## Density of states near the Fermi level, volume per atom and Fermi velocity of crystals that contain indium: calculated values

The table below lists the density of states near the Fermi level, volume per atom and Fermi velocity of 16 crystals that contain indium, as they were calculated with PBEsol in GPAW.

| crystal | DOS within 0.2 eV of the Fermi level (states/eV per atom) | volume per atom (Å³) | mean Fermi velocity (×10⁵ m/s) |
|---|---|---|---|
| In2SbCl (R-3m) | 0.488 | 28.140 | 5.126 |
| InTe3 (R3m) | 0.611 | 29.337 | 5.674 |
| InAuSeS (R3m) | 0.457 | 20.320 | 5.674 |
| InCuAuPd (P3m1) | 0.329 | 18.566 | 8.123 |
| LiInPtSn (F-43m) | 0.268 | 17.787 | 8.448 |
| LuInAu2 (Heusler) | 0.395 | 19.750 | 8.991 |
| InSn3 (Cu3Au type) | 0.543 | 26.108 | 9.412 |
| InSn (P3m1) | 0.489 | 25.874 | 9.760 |
| InCuAuSb (P3m1) | 0.308 | 20.270 | 10.027 |
| InBi (CsCl type) | 0.586 | 27.805 | 11.751 |
| AlInAu (half-Heusler) | 0.288 | 20.615 | 12.275 |
| InGe (CsCl type) | 0.490 | 21.660 | 12.429 |
| InPb (CsCl type) | 0.485 | 27.686 | 13.246 |
| GaIn2 (CdI2 type) | 0.383 | 23.013 | 13.381 |
| AlIn (R-3m) | 0.444 | 21.050 | 13.509 |
| MgIn (CsCl type) | 0.404 | 22.493 | 14.415 |

The volume per atom ranged from 17.787 Å³ for LiInPtSn to 29.337 Å³ for InTe3. Crystals with a higher density of states near the Fermi level tended to have a larger volume per atom as well. An exception was found in InAuSeS and GaIn2. Although the density of states near the Fermi level was higher for InAuSeS (0.457 states/eV per atom) than for GaIn2 (0.383 states/eV per atom), the volume per atom of InAuSeS was smaller: 20.320 Å³ against 23.013 Å³. The 5 crystals that contain gold had a mean volume per atom of 19.904 Å³, the others one of 24.632 Å³.